Calculated values (r2SCAN, the unnamed code) of the ionisation energy, mean nearest-neighbour distance, effective hole mass and effective electron mass are listed for 13 single layers.

```
crystal       ionisation energy (eV)  mean nearest-neighbour distance (Å)  hole mass (mₑ)  electron mass (mₑ)
LiNbCl6                        7.860                                 2.38             2.2               2.317
CrOF                           6.986                                 1.95             1.0               0.989
Zr3HfS8                        6.795                                 2.56             0.3               0.480
HfS2                           6.734                                 2.55             0.3               0.458
Zr3TiS8                        6.658                                 2.50             0.3               0.550
InS                            6.615                                 2.53             3.9               0.253
PbSeO3                         6.173                                 1.82             2.1               1.011
CrBrO                          6.034                                 2.14             0.8               1.158
PtSnSe2S2                      5.775                                 2.48             0.4               0.497
GaIn5Te6                       5.638                                 2.75             8.5               0.178
ZrTe2I2                        5.588                                 2.86             1.9               1.309
Pb3BiSb5Te12                   5.322                                 3.09             0.3               0.113
PbSb2Te4                       5.260                                 3.09             0.3               0.110
```

The effective electron mass is largest for LiNbCl6 (2.317 mₑ) and smallest for PbSb2Te4 (0.110 mₑ). The mean nearest-neighbour distance tends to be smaller where the effective electron mass is larger. This does not hold for ZrTe2I2 and PtSnSe2S2. The effective electron mass of ZrTe2I2, 1.309 mₑ, exceeds the 0.497 mₑ of PtSnSe2S2, but the mean nearest-neighbour distance of ZrTe2I2 is larger: 2.86 Å against 2.48 Å.